# Results for crystals of three elements: volume per atom and band gap

With revPBE+D3(BJ) in CP2K, the volume per atom and band gap were calculated for 14 crystals of three elements, and the table collects the results. The mean atomic mass comes from the formula, not from the calculations.

```
crystal	volume per atom (Å³)	mean atomic mass (u)	band gap (eV)
CsBC7 (Amm2)	14.9	25.31	0.422
Ca5CdO6 (P2/m)	13.7	34.07	3.069
Cd2As2O7 (C2/m)	14.2	44.24	1.608
LiInO (P4/mmm)	13.2	45.92	0.000
GeSn3O8 (C222)	13.3	46.40	0.958
K5LiSe3 (P-62m)	33.5	48.82	1.562
Al2SbP (R-3m)	18.5	51.67	0.000
In2PBr (Pmn2_1)	26.8	85.13	0.882
BaPbO2 (Pma2)	20.6	94.13	1.696
GaCuTe2 (I-42d)	26.9	97.12	0.460
Sr3PbO (Pm-3m)	27.3	97.21	0.000
CuAuSb2 (P-3m1)	20.7	126.01	0.000
Ba2SbI (P4/mmm)	43.7	130.83	0.000
BiSbTe3 (R-3m)	31.9	142.71	0.000
```

At the extremes of volume per atom stand Ba2SbI with 43.7 Å³ and LiInO with 13.2 Å³. On the whole, the volume per atom rises with the mean atomic mass, though not in every case. An exception is CuAuSb2: its mean atomic mass is higher than that of K5LiSe3 (126.01 u against 48.82 u), yet its volume per atom is smaller (20.7 Å³ against 33.5 Å³). The mean volume per atom is 17.1 Å³ for the 6 crystals that contain oxygen and 27.1 Å³ for all others.

Measured band gaps are usually larger than those obtained with revPBE+D3(BJ).